Calculated densities for crystals of space group Pm-3n

This table holds calculated values of densities for 12 crystals of space group Pm-3n. The calculations used LDA and were run in VASP. Unlike the other columns, the mean atomic mass comes from the formula and not from the calculations.

| crystal | density (g/cm³) | mean atomic mass (u) |
|---|---|---|
| Ti3Pt | 9.4 | 85 |
| W | 19.4 | 184 |
| Na | 1.1 | 23 |
| In | 7.5 | 115 |
| Nb3Sn | 9.3 | 99 |
| Ta | 16.9 | 181 |
| Zn | 7.9 | 65 |
| Fe | 9.3 | 56 |
| Pt | 21.1 | 195 |
| Nb3Pb | 11.0 | 121 |
| Mg | 1.8 | 24 |
| V | 6.6 | 51 |

No crystal in the table exceeds the density of Pt, and none falls below that of Na. The mean atomic mass and the density tend to move together. Where the mean atomic mass is higher, the density is mostly higher too. Compare In and Fe: the mean atomic mass is 115 u for In and 56 u for Fe, while the density is 7.5 g/cm³ and 9.3 g/cm³. Against the tendency, the density of In is lower. In is less dense than Fe although its atoms are heavier. The reason is that they take up more room: 25.35 Å³ per atom against 9.96 Å³.